## Crystals of three elements: elastic constant C44 and transverse speed of sound

This table covers 7 crystals of three elements. It shows the elastic constant C44 and transverse speed of sound of each. The values were computed with PET-OMat-S, using UPET.

| crystal | structure | C44 (GPa) | transverse speed of sound (km/s) |
|---|---|---|---|
| Nb3Co7W3 | R3m | 84.3 | 2.97 |
| LaAlO3 | R-3c | 107.7 | 4.25 |
| Al3Co2Ag | P4/mmm | 71.8 | 3.16 |
| AlGaCo2 | Heusler | 123.4 | 3.22 |
| CdCuS2 | P-4m2 | 19.3 | 1.74 |
| MgAgSn | half-Heusler | 19.5 | 1.63 |
| Y2Sc5N7 | R-3m | 134.9 | 5.35 |

- The transverse speed of sound mostly grows with the elastic constant C44. A few crystals may break this pattern.
- An exception: Nb3Co7W3 has an elastic constant C44 of 84.3 GPa, above the 71.8 GPa of Al3Co2Ag. Its transverse speed of sound, 2.97 km/s, is lower than the 3.16 km/s of Al3Co2Ag.
- Y2Sc5N7 has the highest elastic constant C44 in the table, at 134.9 GPa. CdCuS2 has the lowest, at 19.3 GPa.